# Computed values of bulk modulus, density, Poisson's ratio and Young's modulus for crystals of space group I4_1/amd that contain oxygen

The table below lists the bulk modulus, density, Poisson's ratio and Young's modulus of 8 crystals of space group I4_1/amd that contain oxygen. All values were calculated with MACE-MPA-0 using MACE.

| crystal | bulk modulus (GPa) | density (g/cm³) | Poisson's ratio | Young's modulus (GPa) |
|---|---|---|---|---|
| TaBO4 | 262.21 | 7.835 | 0.2542 | 387 |
| CaZnO2 | 121.74 | 4.673 | 0.2869 | 156 |
| NaLaO2 | 86.07 | 4.851 | 0.2977 | 104 |
| YSbO4 | 116.96 | 5.010 | 0.3240 | 123 |
| ZnAu2O4 | 61.49 | 8.428 | 0.3271 | 64 |
| SnO2 | 119.78 | 5.909 | 0.3418 | 114 |
| HfO2 | 164.85 | 8.178 | 0.3734 | 125 |
| AuO2 | 107.73 | 8.711 | 0.4410 | 38 |

The bulk modulus and the Young's modulus are broadly related in the same sense, a higher bulk modulus usually going with a higher Young's modulus. An exception is provided by SnO2 and YSbO4. The bulk modulus is higher for SnO2, at 119.78 GPa compared with 116.96 GPa, yet the Young's modulus of SnO2 is lower, at 114 GPa compared with 123 GPa. Among the crystals listed, TaBO4 has the highest bulk modulus, at 262.21 GPa, whereas the lowest bulk modulus, 61.49 GPa, belongs to ZnAu2O4.